I ran LDA calculations in CP2K 2026.2 on 9 crystals of four elements, and the table below collects their minimum direct gap and effective hole mass. I used structures that had already been relaxed with PBE. The column for mean atomic mass is derived from each formula, not computed.

```
crystal,minimum direct gap (eV),mean atomic mass (u),hole mass (mₑ)
Sc3AlGaN5 (R3m),1.4,30.2,0.7
LaSc2AlO6 (R3),4.1,35.2,2.1
YSc2GaN4 (I4/mmm),0.4,38.1,0.4
ScGa2BP4 (Pm),0.8,39.9,0.7
AlGaInN3 (Cm),1.2,42.3,0.4
Cd4B3SbO10 (Cm),2.5,42.4,2.4
Ca2VBiO6 (I4/m),0.7,43.6,0.3
Y2ScInN4 (Cm),1.3,49.2,0.5
LaYZnO4 (I4mm),2.7,51.0,0.7
```

The effective hole mass and the minimum direct gap tend to rise together in this table. I note an exception in ScGa2BP4 and Y2ScInN4. The effective hole mass is 0.7 mₑ for ScGa2BP4 and 0.5 mₑ for Y2ScInN4, and the minimum direct gap is 0.8 eV and 1.3 eV, so the minimum direct gap of ScGa2BP4 is smaller. For effective hole mass, the range runs from 0.3 mₑ for Ca2VBiO6 up to 2.4 mₑ for Cd4B3SbO10. The crystals that contain oxygen, 4 in number, average 1.4 mₑ in effective hole mass, while the rest average 0.5 mₑ.